The table below gives lattice parameter a and density for 6 crystals with the bcc structure. All values were obtained from SevenNet-0 calculations carried out in SevenNet.

```
crystal  a (Å)  density (g/cm³)
Ru        3.02             12.2
Rh        3.05             12.0
Ni        2.79              9.0
In        3.82              6.8
Ba        4.92              3.8
Al        3.22              2.7
```

- As a rule, though not without exceptions, the crystals with the larger lattice parameters a show the lower densities.
- An example that departs from the trend is Ru. Its lattice parameter a of 3.02 Å lies above the 2.79 Å of Ni, yet its density is higher: 12.2 g/cm³ against 9.0 g/cm³.
- The largest lattice parameter a in the table belongs to Ba (4.92 Å), and the smallest to Ni (2.79 Å).